**Volumes per atom of crystals of two elements**

Listed below are 18 crystals of two elements together with their volumes per atom. These values were obtained from calculations with PBEsol+D3(BJ)+ATM performed in GPAW 26.7.0. The column for the mean atomic mass was determined by the formula of each compound, not by the calculations.

| crystal | structure | volume per atom (Å³) | mean atomic mass (u) |
|---|---|---|---|
| TiPt3 | Cu3Au type | 14.50 | 158 |
| Ag3Au | Cu3Au type | 16.28 | 130 |
| NiPt | P4/mmm | 12.67 | 127 |
| PtMo3 | Cu3Au type | 14.77 | 121 |
| In3Sb | Cu3Au type | 25.05 | 117 |
| NbRu3 | Cu3Au type | 13.97 | 99 |
| TaN | WC type | 10.47 | 97 |
| HfN | NiAs type | 11.25 | 96 |
| TiRh3 | Cu3Au type | 13.53 | 89 |
| Ti3Pt | Pm-3n | 14.99 | 85 |
| Ti3Sn | Cu3Au type | 16.72 | 66 |
| ZrC | NiAs type | 12.44 | 52 |
| Ni3Si | Cu3Au type | 10.28 | 51 |
| ZnS | zinc blende | 18.77 | 49 |
| Ti3Al | P-6m2 | 15.96 | 43 |
| NbB2 | P6/mmm | 8.91 | 38 |
| CaC2 | I4/mmm | 15.02 | 21 |
| BN | wurtzite | 5.81 | 12 |

The largest volume per atom in the table was found for In3Sb (25.05 Å³), the smallest for BN (5.81 Å³). The values in the table gave no indication that the volume per atom depended on the mean atomic mass in a systematic way.